The table below gives the mean nearest-neighbour distance, effective hole mass, transverse speed of sound and effective electron mass of 6 crystals that contain sulfur. All values come from WC calculations carried out in SIESTA 5.4.2.

\begin{tabular}{lrrrrr}
\hline
crystal & structure & mean nearest-neighbour distance (Å) & hole mass (mₑ) & transverse speed of sound (km/s) & electron mass (mₑ) \\
\hline
CuAsS2 & P3m1 & 2.3198 & 0.325 & 2.66 & 0.14 \\
ZnS & wurtzite & 2.3352 & 0.452 & 2.79 & 0.17 \\
Zn3CdSeS3 & P3m1 & 2.3819 & 0.380 & 2.22 & 0.13 \\
ZnHgS2 & P6\_3mc & 2.3951 & 0.197 & 1.63 & 0.07 \\
AlInS3 & R3c & 2.4343 & 0.656 & 3.13 & 0.13 \\
Li8Se3S & Pm-3m & 2.5383 & 0.605 & 3.20 & 0.37 \\
\hline
\end{tabular}

Among these crystals, Li8Se3S has the highest transverse speed of sound, 3.20 km/s, and ZnHgS2 the lowest, 1.63 km/s. As a rule, though not without exception, the crystals with the higher transverse speed of sound also show the larger effective hole mass. One exception concerns CuAsS2 and Zn3CdSeS3: CuAsS2 has the higher transverse speed of sound, 2.66 km/s compared with 2.22 km/s, but its effective hole mass, 0.325 mₑ, is smaller than the 0.380 mₑ of Zn3CdSeS3.